# Density of states near the Fermi level and change in volume per atom of point defects in crystals that contain phosphorus

The density of states near the Fermi level and change in volume per atom of 8 point defects in crystals that contain phosphorus were calculated with r2SCAN, using VASP 6.6.1, and are given in the table.

| crystal | crystal structure | defect | DOS within 0.4 eV of the Fermi level (states/eV per atom) | change in volume (%) |
|---|---|---|---|---|
| Ga2In2Sb3P | R3m | 12.5% Pb | 0.1 | 2.2 |
| CuSnPF | P4/mmm | 12.5% Ag | 0.1 | 0.8 |
| Ga2SbP | R3m | 25% Cd | 0.2 | 2.7 |
| YP | rock salt | 25% Zr | 0.2 | -5.9 |
| MoP | WC type | Cl-doped, cell of 36 atoms | 0.4 | 0.4 |
| LaRu2P2 | I4/mmm | 10% Ag | 0.5 | 1.7 |
| LaNi2P2 | I4/mmm | 25% S | 0.6 | 5.0 |
| Ti2PBr | P-6m2 | 25% Se, +2% biaxial strain in the (0001) plane | 0.8 | -2.0 |

No clear relation between density of states near the Fermi level and change in volume per atom shows in this table.